# Calculated density of states near the Fermi level and net spin moment per atom of sheets that contain vanadium

The table below lists 11 sheets that contain vanadium with their density of states near the Fermi level and net spin moment per atom, all calculated with PBE in Quantum ESPRESSO 7.5.

```
crystal,DOS within 0.2 eV of the Fermi level (states/eV per atom),net moment per atom (μB)
VSnSe2S2,0.5,0.16
ZrVSe4,0.5,0.19
VAsBr,1.0,0.33
ScVTe10,0.4,0.06
VSnS4,0.4,0.13
ZrVSe2S2,0.5,0.19
V2SbPSe6,0.8,0.40
VSnSe4,0.5,0.15
VO2,0.5,0.23
VW2SeS5,0.3,0.07
HfVSe2S2,0.5,0.19
```

There is a tendency for the density of states near the Fermi level to be higher where the net spin moment per atom is larger. The trend breaks for V2SbPSe6 and VAsBr. Although V2SbPSe6 has the larger net spin moment per atom of the two (0.40 μB and 0.33 μB), its density of states near the Fermi level is lower, at 0.8 states/eV per atom against 1.0 states/eV per atom. The extremes of the net spin moment per atom are V2SbPSe6 at 0.40 μB and ScVTe10 at 0.06 μB.